### Band gaps calculated for crystals of space group R3m

The following table summarizes the band gaps of 9 crystals of space group R3m, as calculated with ABINIT at the G0W0@LDA level. Prior to these calculations, all structures were relaxed at the PBE level. No calculation is involved in the mean atomic mass, which is fixed by the formula of each compound.

```
crystal  mean atomic mass (u)  band gap (eV)
NaNbO3                   32.8           4.06
AlInP2                   50.9           2.04
Ga2AsP                   61.3           1.18
CsGeCl3                  62.4           3.70
KNbSe3                   73.8           0.76
KNbO3                    36.0           4.04
LiNbO3                   29.6           4.56
KNO3                     20.2           7.17
Al2AsP                   40.0           1.94
```

The smallest band gap is obtained for KNbSe3, with 0.76 eV, and the largest for KNO3, with 7.17 eV. On the whole, crystals with a higher mean atomic mass are found to have a smaller band gap. A deviation is observed for CsGeCl3 compared with Al2AsP. Its mean atomic mass is higher (62.4 u against 40.0 u), but its band gap (3.70 eV) is larger than that of Al2AsP (1.94 eV). When the crystals are grouped, the 4 that contain oxygen show a mean band gap of 4.96 eV, while the remainder show 1.92 eV.